We begin with a table of 21 crystals that contain tin and their elastic constant C13, elastic constant C44, maximum zone-centre phonon frequency without LO shift and Debye temperature. The values come from calculations with rigid-ion Morse, carried out in LAMMPS.

\begin{tabular}{lrrrr}
\hline
crystal & C13 (GPa) & C44 (GPa) & max. phonon at Γ, no LO shift (cm⁻¹) & elastic Debye temperature (K) \\
\hline
Ba3Sn2O7 (I4/mmm) & 68.52 & 41 & 674 & 390.3 \\
Ba2GeSnO6 (P4/mmm) & 122.98 & 121 & 708 & 516.3 \\
MgSnO3 (R-3) & 84.26 & 54 & 751 & 520.1 \\
Sr3Ti2SnO9 (P4/mmm) & 112.25 & 110 & 785 & 595.7 \\
Sr3TiSnO7 (I4mm) & 83.28 & 57 & 786 & 488.2 \\
SrZnSn2O6 (P4/mmm) & 80.35 & 73 & 792 & 526.8 \\
BaFe2SnO6 (R3) & 80.88 & 53 & 802 & 474.2 \\
Ba4CaSn5O15 (P4/mmm) & 94.40 & 90 & 806 & 501.9 \\
AlCuSn2O6 (R3) & 86.23 & 53 & 814 & 483.0 \\
SiSn3O8 (R-3) & 124.12 & 101 & 826 & 616.2 \\
ZrMn2SnO6 (R3) & 123.74 & 106 & 837 & 576.3 \\
Ba3ZrSn2O9 (P-3m1) & 99.83 & 97 & 844 & 506.9 \\
Zn4SiSnO8 (I-4) & 115.07 & 49 & 846 & 368.3 \\
SrAl2SnO6 (P4/mmm) & 137.71 & 109 & 849 & 546.1 \\
SnO2 (rutile) & 131.37 & 125 & 857 & 592.5 \\
SnO2 (P4\_2/mnm) & 131.37 & 125 & 857 & 592.5 \\
Ba3Zr2SnO9 (P-3m1) & 111.65 & 108 & 897 & 526.6 \\
Sr3Zr2SnO9 (P4/mmm) & 77.44 & 76 & 901 & 577.0 \\
Sr2ZrSnO6 (P4mm) & 80.16 & 79 & 918 & 566.8 \\
SiGeSn2O8 (P-4m2) & 87.72 & 34 & 1023 & 330.9 \\
ZrSi2SnO8 (I-4m2) & 133.41 & 82 & 1055 & 677.8 \\
\hline
\end{tabular}

If we compare the elastic constant C13 with the elastic constant C44, we see a general tendency for a higher elastic constant C13 to come with a higher elastic constant C44. We should not read too much into this tendency. For Zn4SiSnO8 the elastic constant C13 is 115.07 GPa and for Sr2ZrSnO6 it is 80.16 GPa, so Zn4SiSnO8 has the higher elastic constant C13. Its elastic constant C44, however, is lower, at 49 GPa against 79 GPa.

Likewise, SiGeSn2O8 has a higher elastic constant C13 than Sr3Zr2SnO9 (87.72 GPa and 77.44 GPa), and still its elastic constant C44 is lower, at 34 GPa for SiGeSn2O8 and 76 GPa for Sr3Zr2SnO9. Of all the crystals listed, SrAl2SnO6 has the highest elastic constant C13, at 137.71 GPa. The lowest elastic constant C13 belongs to Ba3Sn2O7, at 68.52 GPa.